### Minimum optical phonon frequency, elastic constant C33 and shear modulus computed for crystals that contain vanadium

UPET was used to calculate the minimum optical phonon frequency, elastic constant C33 and shear modulus of 14 crystals that contain vanadium with PET-OMat-S, and the results were entered in the table.

```json
[
  {"crystal": "TaV4N5", "structure": "P-6m2", "min. optical phonon at Γ (cm⁻¹)": 110.68, "C33 (GPa)": 833, "shear modulus (GPa)": 243.07},
  {"crystal": "V4WCN4", "structure": "P3m1", "min. optical phonon at Γ (cm⁻¹)": 101.56, "C33 (GPa)": 784, "shear modulus (GPa)": 219.40},
  {"crystal": "ZrVC2", "structure": "P4/mmm", "min. optical phonon at Γ (cm⁻¹)": 203.29, "C33 (GPa)": 508, "shear modulus (GPa)": 163.84},
  {"crystal": "ZrVC2", "structure": "P-6m2", "min. optical phonon at Γ (cm⁻¹)": 226.39, "C33 (GPa)": 452, "shear modulus (GPa)": 63.15},
  {"crystal": "ZrTiVN3", "structure": "P3m1", "min. optical phonon at Γ (cm⁻¹)": 139.50, "C33 (GPa)": 390, "shear modulus (GPa)": 126.60},
  {"crystal": "TaNb2VN4", "structure": "R3m", "min. optical phonon at Γ (cm⁻¹)": 84.28, "C33 (GPa)": 345, "shear modulus (GPa)": 80.00},
  {"crystal": "VCr3Si4", "structure": "R3", "min. optical phonon at Γ (cm⁻¹)": 173.02, "C33 (GPa)": 321, "shear modulus (GPa)": 103.57},
  {"crystal": "Ta4V6SiPb", "structure": "P-3m1", "min. optical phonon at Γ (cm⁻¹)": 73.03, "C33 (GPa)": 294, "shear modulus (GPa)": 68.22},
  {"crystal": "Hf6VSiC4", "structure": "P-6m2", "min. optical phonon at Γ (cm⁻¹)": 42.07, "C33 (GPa)": 277, "shear modulus (GPa)": 104.35},
  {"crystal": "VWC2", "structure": "P3m1", "min. optical phonon at Γ (cm⁻¹)": 37.86, "C33 (GPa)": 252, "shear modulus (GPa)": 33.58},
  {"crystal": "V2CuAuTe4", "structure": "P-6m2", "min. optical phonon at Γ (cm⁻¹)": 17.29, "C33 (GPa)": 180, "shear modulus (GPa)": 7.37},
  {"crystal": "VSbC2", "structure": "P6_3mc", "min. optical phonon at Γ (cm⁻¹)": 52.62, "C33 (GPa)": 132, "shear modulus (GPa)": 38.20},
  {"crystal": "NaVCuN2", "structure": "P-4m2", "min. optical phonon at Γ (cm⁻¹)": 93.90, "C33 (GPa)": 102, "shear modulus (GPa)": 33.22},
  {"crystal": "Sc7V", "structure": "P-6m2", "min. optical phonon at Γ (cm⁻¹)": 44.70, "C33 (GPa)": 96, "shear modulus (GPa)": 20.42}
]
```

The highest elastic constant C33 was calculated for TaV4N5, at 833 GPa, and the lowest elastic constant C33 for Sc7V, at 96 GPa. Crystals with a higher shear modulus tended to have a higher elastic constant C33 as well. An exception was Hf6VSiC4: its shear modulus of 104.35 GPa was higher than the 63.15 GPa of ZrVC2 (P-6m2), yet its elastic constant C33, 277 GPa, was lower than that of ZrVC2 (P-6m2), 452 GPa. For the 5 crystals that contain nitrogen, the mean elastic constant C33 came to 491 GPa. The remaining crystals averaged 279 GPa.